### Crystals that contain indium: effective hole mass and mean nearest-neighbour distance

This page gathers effective hole mass and mean nearest-neighbour distance for 15 crystals that contain indium. None of these numbers are measured. They come from MS2 calculations run in VASP 6.6.1. Unlike the other columns, the mean atomic mass is taken from the formula and not from the calculations.

```
crystal,structure,mean atomic mass (u),hole mass (mₑ),mean nearest-neighbour distance (Å)
In4SbP3,P-43m,84.25,0.09,2.606
In3I2Br,P-6m2,113.03,0.22,3.379
AlInP2,P-4m2,50.94,0.31,2.422
AlInP2,P3m1,50.94,0.34,2.412
InAlN2,R3m,42.45,0.35,1.947
Sc2InN3,P-3m1,41.13,0.41,2.263
Y2ScInN4,I-4m2,49.20,0.51,2.323
ScAl2In3N6,P31m,43.95,0.53,1.985
Sc3AlInN5,Cm,34.67,0.60,2.173
Sc3AlInN5,R3m,34.67,0.61,2.208
Y2AlInN4,I-4m2,46.96,0.79,2.160
Y2GaInN4,I-4m2,52.30,0.85,2.177
ScInN2,R3m,46.95,0.90,2.122
InGaZnO4,R3m,44.85,1.06,1.980
GaInCdO4,R3m,51.56,1.09,2.034
```

On the whole, a larger effective hole mass goes with a smaller mean nearest-neighbour distance in this table. Expect some exceptions. Not every pair follows this. For Y2GaInN4 the effective hole mass is 0.85 mₑ and the mean nearest-neighbour distance is 2.177 Å. For InAlN2 they are 0.35 mₑ and 1.947 Å. So the larger effective hole mass here comes with the larger mean nearest-neighbour distance.

Among these crystals, GaInCdO4 has the largest effective hole mass (1.09 mₑ) and In4SbP3 the smallest (0.09 mₑ). Averaged over the 3 crystals that contain gallium, the effective hole mass is 1.00 mₑ, compared with 0.47 mₑ for the rest.

Some of these crystals exist only on paper, and calculations of this kind do not show whether they can be made.